**Worked example: the mean nearest-neighbour distance and density of crystals that contain zirconium**

Here we look at 15 crystals that contain zirconium. Their mean nearest-neighbour distance and density, as listed below, are results of calculations with vdW-DF-cx, performed in SIESTA. The mean atomic mass is included for comparison. It is fixed by the formula and is not a computed result. These results do not settle whether each crystal can be made in practice. Some of the crystals considered here exist only on paper.

| crystal | mean nearest-neighbour distance (Å) | density (g/cm³) | mean atomic mass (u) |
|---|---|---|---|
| Zr2Hf5N7 (C2/m) | 2.2489 | 11.94 | 84 |
| ZrHfN (Cmmm) | 2.2321 | 10.08 | 95 |
| ZrIn (CsCl type) | 3.0505 | 7.83 | 103 |
| ZrPd4Te5Se5 (P3m1) | 2.6725 | 7.35 | 103 |
| ZrHfO4 (Cmmm) | 2.0884 | 7.30 | 56 |
| Ba2ZrPbO6 (P4/mmm) | 2.2761 | 7.22 | 67 |
| Zr3HfO8 (P-4m2) | 2.0830 | 7.19 | 48 |
| Ba3ZrTi2O9 (Cmmm) | 2.1574 | 6.13 | 50 |
| ZrTeSe (P6_3mc) | 2.7800 | 5.94 | 99 |
| ZrBr (R-3m) | 2.7659 | 5.84 | 86 |
| ZrSe2 (P4_2/nmc) | 2.6850 | 5.78 | 83 |
| ZrHfS4 (P2_1/m) | 2.5602 | 5.60 | 66 |
| ZrVO4 (P-4m2) | 1.9932 | 5.59 | 34 |
| ZrSiO4 (Cmmm) | 1.8637 | 4.87 | 31 |
| ZrTi3Si4 (Pm) | 2.5133 | 4.65 | 43 |

Among these crystals, the mean nearest-neighbour distance is largest for ZrIn and smallest for ZrSiO4, with values of 3.0505 Å and 1.8637 Å respectively. The table suggests a connection between mean nearest-neighbour distance and mean atomic mass. Crystals with a larger mean nearest-neighbour distance usually show a higher mean atomic mass as well. The trend does not hold for ZrHfS4 and ZrHfN. Although the mean nearest-neighbour distance of ZrHfS4 is larger (2.5602 Å compared with 2.2321 Å), its mean atomic mass of 66 u is lower than the 95 u of ZrHfN.